For 9 crystals of space group Im-3m, the mean nearest-neighbour distance and density were calculated with optB88-vdW, using VASP. The results are collected in the following table. The mean atomic mass was not a result of the calculations. It followed directly from the formula.

| crystal | mean nearest-neighbour distance (Å) | mean atomic mass (u) | density (g/cm³) |
|---|---|---|---|
| Au5W3 | 2.818 | 192.05 | 18.50 |
| W3Mo5 | 2.742 | 128.91 | 13.49 |
| Ta3Mo5 | 2.780 | 127.82 | 12.84 |
| Mn3AlPt4 | 2.693 | 121.51 | 13.42 |
| Mn3AlIr4 | 2.626 | 120.08 | 14.30 |
| V3Mo5 | 2.677 | 79.07 | 8.89 |
| Ti3Mo5 | 2.730 | 77.92 | 8.26 |
| Mn3AlCo4 | 2.458 | 53.44 | 7.76 |
| Mn3AlNi4 | 2.512 | 53.32 | 7.26 |

The largest mean nearest-neighbour distance in the table was that of Au5W3, 2.818 Å, and the smallest was that of Mn3AlCo4, 2.458 Å. Where the mean nearest-neighbour distance was larger, the mean atomic mass was mostly higher too. One exception was Ti3Mo5: its mean nearest-neighbour distance was larger than that of Mn3AlIr4 (2.730 Å against 2.626 Å), yet its mean atomic mass, 77.92 u, was lower than the 120.08 u of Mn3AlIr4.